Crystals of space group R3m: calculated effective electron mass, minimum direct gap, effective hole mass and density

The table contains 9 crystals of space group R3m. For each crystal it shows the effective electron mass, minimum direct gap, effective hole mass and density, calculated with PBE in VASP 6.6.1.

| crystal | electron mass (mₑ) | minimum direct gap (eV) | hole mass (mₑ) | density (g/cm³) |
|---|---|---|---|---|
| Mg4SnTeSe4 | 0.260 | 1.313 | 0.60 | 4.69 |
| PbTiO3 | 1.374 | 2.509 | 0.58 | 7.78 |
| ScAl2In2N5 | 0.188 | 1.051 | 0.64 | 4.88 |
| NaAgIBr | 0.247 | 1.991 | 0.87 | 4.78 |
| Al4InSb5 | 0.054 | 0.637 | 0.14 | 4.40 |
| Al5BiSb4 | 0.050 | 0.703 | 0.12 | 4.48 |
| YScGa2N4 | 0.320 | 1.158 | 0.48 | 5.96 |
| MgPbTeSe | 0.227 | 0.943 | 0.27 | 6.46 |
| MgZn4SeS4 | 0.171 | 1.705 | 0.59 | 3.83 |

In general, the effective electron mass is larger where the density is higher, although there are exceptions. ScAl2In2N5 and Mg4SnTeSe4 do not follow this tendency. ScAl2In2N5 has the higher density (4.88 g/cm³ against 4.69 g/cm³), but its effective electron mass is smaller (0.188 mₑ against 0.260 mₑ). Among these crystals, the density ranges from 3.83 g/cm³ for MgZn4SeS4 to 7.78 g/cm³ for PbTiO3.